Below are calculated band gap, mean nearest-neighbour distance and density for 10 crystals of space group Pc that contain sulfur. Method: rev-vdW-DF2, program: VASP. Mean atomic mass is listed for reference. It follows from the formula.

| crystal | mean atomic mass (u) | band gap (eV) | mean nearest-neighbour distance (Å) | density (g/cm³) |
|---|---|---|---|---|
| PdPtSe2S2 | 87.26 | 0.17 | 2.3075 | 6.88 |
| Pd2Se3S | 80.30 | 0.00 | 2.3586 | 6.47 |
| TaNbS4 | 67.02 | 0.00 | 2.4708 | 5.78 |
| Sn2Se3S | 84.40 | 0.47 | 2.6733 | 5.50 |
| Pd2SeS3 | 64.67 | 0.00 | 2.2397 | 5.50 |
| GeSnSeS | 75.59 | 0.84 | 2.5462 | 5.19 |
| As4SeS | 68.45 | 0.00 | 2.4111 | 5.16 |
| Ge4Se3S | 69.94 | 0.78 | 2.5425 | 5.08 |
| SnSeS | 76.58 | 1.02 | 2.4888 | 4.40 |
| GeSeS | 61.22 | 1.22 | 2.3020 | 3.92 |

There is a rough inverse trend. A higher density usually comes with a smaller band gap. Compare PdPtSe2S2 and Pd2SeS3: PdPtSe2S2 has a density of 6.88 g/cm³ and Pd2SeS3 one of 5.50 g/cm³, so PdPtSe2S2 has the higher density. Its band gap is larger, though: 0.17 eV for PdPtSe2S2, 0.00 eV for Pd2SeS3. Sn2Se3S and As4SeS are another exception: Sn2Se3S has the higher density (5.50 g/cm³ against 5.16 g/cm³), yet its band gap is larger (0.47 eV against 0.00 eV).